For 10 fluorine-doped crystals that contain oxygen, the density of states near the Fermi level and substitution energy were calculated with PBEsol in VASP. The results are given in the following table.

| crystal | crystal structure | defect | DOS within 0.4 eV of the Fermi level (states/eV per atom) | substitution energy (eV) |
|---|---|---|---|---|
| CsO2 | I4/mmm | F-doped, −2% biaxial strain in the (001) plane, cell of 24 atoms | 1.267 | -0.717 |
| IrO2 | Pa-3 | F-doped, cell of 24 atoms | 0.591 | 0.426 |
| PtIrO4 | Cmmm | F-doped, cell of 24 atoms | 0.547 | 0.329 |
| V2O3 | R-3c | F-doped, cell of 40 atoms | 0.536 | 0.882 |
| LaO | rock salt | F-doped, cell of 32 atoms | 0.462 | 1.020 |
| RuWO4 | P-42_1m | F-doped, cell of 24 atoms | 0.327 | 0.750 |
| KLaTa2O6 | P4/mmm | F-doped, cell of 30 atoms | 0.295 | 1.383 |
| Ba2TiTaO6 | P4/mmm | F-doped, cell of 30 atoms | 0.250 | 0.043 |
| Ba2PdO3 | Immm | F-doped, cell of 30 atoms | 0.152 | -1.399 |
| Y2BiO2 | I4/mmm | F-doped, −0.75% biaxial strain in the (001) plane, cell of 25 atoms | 0.120 | 0.116 |

Within this set of crystals, the substitution energy shows no evident dependence on the density of states near the Fermi level. The density of states near the Fermi level ranges from 0.120 states/eV per atom for F-doped Y2BiO2 to 1.267 states/eV per atom for F-doped CsO2. The defects are treated as neutral, and the energies are referenced to the pure elements as the source and sink of atoms.